## Elastic constant C13, volume per atom and Poisson's ratio for crystals of three elements

Calculations with PET-OMat-S in UPET gave the elastic constant C13, volume per atom and Poisson's ratio shown here. The table contains 14 crystals of three elements.

| crystal | C13 (GPa) | volume per atom (Å³) | Poisson's ratio |
|---|---|---|---|
| HfSi5N8 (R-3m) | 105 | 9.352 | 0.19 |
| TaCrN2 (P-6m2) | 90 | 9.713 | 0.23 |
| MnFe6Co (P4/mmm) | 124 | 11.323 | 0.28 |
| AgPN2 (I-42d) | 140 | 11.274 | 0.30 |
| Ti4CrN3 (P6_3/mmc) | 131 | 11.131 | 0.30 |
| In4NiAu (P4/mmm) | 45 | 22.348 | 0.31 |
| TiRu2W (P4/mmm) | 192 | 14.784 | 0.31 |
| Ti2NbRu3 (P4/mmm) | 159 | 15.085 | 0.31 |
| TaSeN (P4/nmm) | 114 | 14.166 | 0.32 |
| TiNb3N4 (R-3m) | 246 | 10.682 | 0.34 |
| Mg5HgS6 (P3m1) | 38 | 23.713 | 0.35 |
| V2FePd (P4/mmm) | 145 | 12.997 | 0.35 |
| ScAlAs2 (R3m) | 42 | 26.135 | 0.38 |
| NaRhGe3 (I4mm) | 69 | 19.860 | 0.41 |

The highest Poisson's ratio in the table belongs to NaRhGe3, at 0.41. The lowest belongs to HfSi5N8, at 0.19. The Poisson's ratio mostly rises with the volume per atom. Crystals with a larger volume per atom usually show a higher Poisson's ratio. In4NiAu and V2FePd go against this tendency. In4NiAu has the larger volume per atom of the two (22.348 Å³ against 12.997 Å³). Yet its Poisson's ratio is lower (0.31 against 0.35). For the 6 crystals that contain nitrogen, the Poisson's ratio averages 0.28. For all others it averages 0.34.